# Calculated values: density of states near the Fermi level, density, formation energy and mean nearest-neighbour distance of crystals that contain cobalt

Listed below are the density of states near the Fermi level, density, formation energy and mean nearest-neighbour distance of 8 crystals that contain cobalt. All values were calculated with LAK in VASP 6.6.1.

```
crystal            DOS within 0.2 eV of the Fermi level (states/eV per atom)  density (g/cm³)  formation energy (eV/atom)  mean nearest-neighbour distance (Å)
NbCoIrRu (Pmmm)                                                          0.8             12.8                      -0.219                                2.713
TaCoIrRu (Pmmm)                                                          0.8             15.5                      -0.319                                2.707
Co2WMo (Cmmm)                                                            0.6             12.4                       0.361                                2.655
NbCo2Ag (Heusler)                                                        0.4              9.3                       0.485                                2.643
CaCo2Ge2 (I4/mmm)                                                        0.3              6.1                      -0.223                                2.501
CoPtSiGe (P4mm)                                                          0.6             10.6                      -0.077                                2.381
CoPtSi4 (P4/mmm)                                                         0.2              7.1                      -0.281                                2.353
CoIrSi4 (P4/mmm)                                                         0.3              7.2                      -0.320                                2.339
```

The 3 crystals that contain silicon have a mean density of states near the Fermi level of 0.4 states/eV per atom, the others one of 0.6 states/eV per atom. As a tendency, a higher density of states near the Fermi level is found together with a higher density. Against this tendency, CoPtSi4 has a higher density than CaCo2Ge2 (7.1 g/cm³ and 6.1 g/cm³) and still a lower density of states near the Fermi level (0.2 states/eV per atom and 0.3 states/eV per atom).